We calculate minimum optical phonon frequency and formation energy for 13 crystals that contain indium with PBEsol, using the unnamed code, and list them below. Unlike the other values, the mean atomic mass follows directly from the formula.

\begin{tabular}{lrrrr}
\hline
crystal & structure & min. optical phonon at Γ (cm⁻¹) & formation energy (eV/atom) & mean atomic mass (u) \\
\hline
Al3Ga2InN6 & Pm & 100 & -0.88 & 34.9 \\
Be3In & P-6m2 & 60 & 0.66 & 35.5 \\
Ga2InN3 & C222 & 121 & -0.34 & 49.4 \\
La2ScInO6 & P2\_1/c & 81 & -3.09 & 53.4 \\
AlGa2In3P6 & C2 & 75 & -0.32 & 58.1 \\
Ba2TaInO6 & P4/mmm & -117 & -2.71 & 66.6 \\
Ti12In2TlSn & P-6m2 & 75 & -0.19 & 70.4 \\
ScGa2InSe6 & Imm2 & -145 & -0.68 & 77.3 \\
Al5InSb6 & C222 & 47 & -0.11 & 81.7 \\
Ga2InSb2P & P3m1 & 32 & -0.07 & 88.1 \\
GaIn3As4 & Cm & 42 & -0.21 & 89.2 \\
In5As4P & I-4 & 59 & -0.20 & 90.5 \\
InAgSe2 & I-42d & 26 & -0.37 & 95.2 \\
\hline
\end{tabular}

Sorting by minimum optical phonon frequency roughly reverses the order by mean atomic mass: the higher the minimum optical phonon frequency, the lower the mean atomic mass, on the whole. Compare In5As4P with Ba2TaInO6: the minimum optical phonon frequency of In5As4P is higher at 59 cm⁻¹ (against -117 cm⁻¹), but its mean atomic mass of 90.5 u is higher than the 66.6 u of Ba2TaInO6. The crystals Be3In and In5As4P have nearly the same minimum optical phonon frequency, 60 cm⁻¹ and 59 cm⁻¹, but clearly different mean atomic masses, 35.5 u and 90.5 u. The minimum optical phonon frequency is highest for Ga2InN3, at 121 cm⁻¹, and lowest for ScGa2InSe6, at -145 cm⁻¹.

The table gives imaginary frequencies a minus sign. A structure with such a frequency is not stable in the form shown. Calculations like these leave open whether each crystal can actually be made. Some are purely hypothetical.